I calculated the formation energy, mean nearest-neighbour distance, effective electron mass and effective hole mass of 14 crystals that contain aluminium with r2SCAN. The program used was VASP. The results are collected in the table.

| crystal | formation energy (eV/atom) | mean nearest-neighbour distance (Å) | electron mass (mₑ) | hole mass (mₑ) |
|---|---|---|---|---|
| Al8In2SbAs4P5 (Cm) | -0.563 | 2.42 | 0.34 | 0.366 |
| YSc2AlO6 (R32) | -3.514 | 1.94 | 0.56 | 0.820 |
| YAl3InN5 (Imm2) | -1.078 | 2.08 | 0.47 | 0.492 |
| AlGa5In2As8 (Cm) | -0.444 | 2.47 | 0.05 | 0.121 |
| AlGa4As4P (Imm2) | -0.505 | 2.42 | 0.09 | 0.186 |
| AlIn3Sb2P2 (C2) | -0.282 | 2.57 | 0.06 | 0.123 |
| AlIn4As5 (I-4m2) | -0.429 | 2.59 | 0.04 | 0.086 |
| Sc4AlN5 (R-3m) | -2.017 | 2.20 | 0.29 | 0.408 |
| Al3GaIn2Sb5As (Cm) | -0.273 | 2.63 | 0.06 | 0.122 |
| Al8In2Sb2As3P5 (Cm) | -0.515 | 2.44 | 0.34 | 0.346 |
| Sc2AlGaSe6 (Cm) | -1.286 | 2.52 | 0.33 | 1.277 |
| Al2GaIn2SbAs4 (Cm) | -0.419 | 2.51 | 0.06 | 0.142 |
| ZrAl2PbO6 (I-42m) | -2.863 | 2.00 | 0.97 | 0.768 |
| Al2SbAs (Pmm2) | -0.407 | 2.53 | 0.24 | 0.235 |

The table spans values of the formation energy from -3.514 eV/atom to -0.273 eV/atom. The top value is found for Al3GaIn2Sb5As. The bottom value is found for YSc2AlO6. Crystals with a larger mean nearest-neighbour distance tend to have a higher formation energy as well. This is a general trend and not a strict rule. Comparing Sc2AlGaSe6 and AlGa4As4P shows an exception. The mean nearest-neighbour distance is larger for Sc2AlGaSe6 (2.52 Å) than for AlGa4As4P (2.42 Å). The formation energy, however, is lower for Sc2AlGaSe6 (-1.286 eV/atom) than for AlGa4As4P (-0.505 eV/atom). A mean formation energy of -2.272 eV/atom is found for the 3 crystals that contain scandium. The remaining crystals give a mean of -0.707 eV/atom.